The table lists formation energy, Drude plasma energy and product of resistivity and mean free path for 6 crystals that contain scandium. All values were calculated with r2SCAN in the unnamed plane-wave code.

```
crystal,formation energy (eV/atom),Drude plasma energy (eV),resistivity × mean free path (×10⁻¹⁶ Ω m²)
ScAl3 (Cu3Au type),-0.4943,5.9,13.22
ScB2 (P6/mmm),-0.9163,5.6,10.56
Sc2ZnGa (P4/mmm),-0.5677,4.0,14.29
Y3ScO (Pm-3m),-1.2062,3.5,11.21
Sc3ZnO (Pm-3m),-1.5383,3.0,19.75
Sc3N2 (R-3m),-1.7391,2.9,17.56
```

Mostly, the Drude plasma energy is higher in crystals whose formation energy is higher. The tendency does not always hold. For Sc2ZnGa, the formation energy is higher than for ScB2 (−0.5677 eV/atom against −0.9163 eV/atom), and still its Drude plasma energy is lower (4.0 eV against 5.6 eV). The formation energy ranges from −1.7391 eV/atom for Sc3N2 to −0.4943 eV/atom for ScAl3.